**Crystals that contain oxygen: maximum atomic spin moment and volume per atom**

For 10 crystals that contain oxygen, the table gives the maximum atomic spin moment and volume per atom as calculated with PBE+U in VASP 6.6.1. Unlike the other columns, the mean atomic mass is not a calculated result but follows from the formula.

| crystal | structure | max. spin moment of an atom (μB) | volume per atom (Å³) | mean atomic mass (u) |
|---|---|---|---|---|
| Rb5KCo2O5 | Cm | 2.5 | 23.06 | 51.1 |
| RbBaCoO3 | Cmce | 2.9 | 18.53 | 55.0 |
| BaNi2Ge2O8 | P-3 | 2.1 | 16.62 | 40.6 |
| BaVGe3O9 | P-6c2 | 1.0 | 14.97 | 39.3 |
| MnHgO2 | P6_3/mmc | 3.6 | 14.54 | 71.9 |
| CaNbFeO5 | Cc | 4.2 | 13.82 | 33.6 |
| CaV2CoO7 | P2_1 | 2.9 | 13.77 | 28.4 |
| Zn4Fe3CoO8 | C2/m | 3.7 | 10.33 | 38.5 |
| VCrCo2O6 | C2 | 2.9 | 10.24 | 31.7 |
| Mg6MnZnO8 | P4/mmm | 4.6 | 9.94 | 24.6 |

Crystals with a higher mean atomic mass mostly have a larger volume per atom as well. Compare MnHgO2 and Rb5KCo2O5. The mean atomic mass of MnHgO2 is higher, 71.9 u against 51.1 u, but its volume per atom is smaller: 14.54 Å³ against 23.06 Å³. Of all entries, Rb5KCo2O5 shows the largest volume per atom (23.06 Å³), while Mg6MnZnO8 shows the smallest volume per atom (9.94 Å³).